For 8 crystals that contain nickel, I calculated the volume per atom, density and formation energy with MACE-MPA-0 in MACE, and the results are in the table below. Only the mean atomic mass is not a result of the calculations, since it follows from the formula.

| crystal | structure | mean atomic mass (u) | volume per atom (Å³) | density (g/cm³) | formation energy (eV/atom) |
|---|---|---|---|---|---|
| CoNiTe4 | P-3m1 | 104.67 | 23.42 | 7.421 | -0.2476 |
| YCoNi | Imma | 68.84 | 15.37 | 7.438 | -0.2798 |
| Ti2Al3Ni | Pmm2 | 39.23 | 14.94 | 4.359 | -0.4239 |
| Co2NiRuSi8 | C2/m | 41.86 | 13.62 | 5.103 | -0.4151 |
| NiSi2 | P-3m1 | 38.29 | 12.79 | 4.970 | -0.1037 |
| Ni2Pd | C2/c | 74.60 | 12.52 | 9.894 | 0.0446 |
| ZnNiCu2 | P4/mmm | 62.79 | 12.08 | 8.633 | -0.1072 |
| Co3Ni | I4/mmm | 58.87 | 10.95 | 8.926 | 0.0062 |

Crystals with a higher formation energy mostly have a smaller volume per atom, though not in every case. CoNiTe4 doesn't follow this. Its formation energy is higher than that of Ti2Al3Ni (-0.2476 eV/atom against -0.4239 eV/atom), yet its volume per atom, 23.42 Å³, is larger than the 14.94 Å³ of Ti2Al3Ni. Of all the crystals here, CoNiTe4 has the largest volume per atom (23.42 Å³) and Co3Ni the smallest (10.95 Å³).